Calculated maximum atomic spin moments of crystals that contain tantalum

For 12 crystals that contain tantalum, the maximum atomic spin moments were calculated with HSE06, using VASP, and are summarised in the table. All calculations were performed on structures relaxed with PBEsol. Mean atomic masses are given for reference and were obtained from the formulae, not from the calculations.

\begin{tabular}{lrr}
\hline
crystal & max. spin moment of an atom (μB) & mean atomic mass (u) \\
\hline
GdTaO4 (P2/c) & 6.8 & 67.0 \\
DyTaO4 (P2/c) & 4.9 & 67.9 \\
Li2Ta3MnO8 (R3m) & 4.4 & 52.8 \\
TaNbFe2O8 (Imm2) & 4.3 & 42.8 \\
Ta2FeO6 (P4\_2/mnm) & 3.7 & 57.1 \\
TaFeSe2O2 (P2/m) & 3.7 & 71.1 \\
Ta4FeS8 (F-43m) & 3.5 & 79.7 \\
TaCrO4 (I4\_1md) & 2.9 & 49.5 \\
Li4TaCo3O8 (R-3m) & 2.8 & 32.1 \\
TaNbCrN3 (P3m1) & 2.6 & 61.3 \\
TaVSe2O2 (Cmmm) & 2.0 & 70.3 \\
TiTaNbVO8 (Pmm2) & 1.8 & 41.7 \\
\hline
\end{tabular}

No clear relation between the maximum atomic spin moment and the mean atomic mass is found in this table. For GdTaO4, a maximum atomic spin moment of 6.8 μB is obtained, the largest in the table. The smallest, 1.8 μB, is obtained for TiTaNbVO8. It should be kept in mind that some of these crystals are known only from calculations. Whether all of them can be made is not shown here.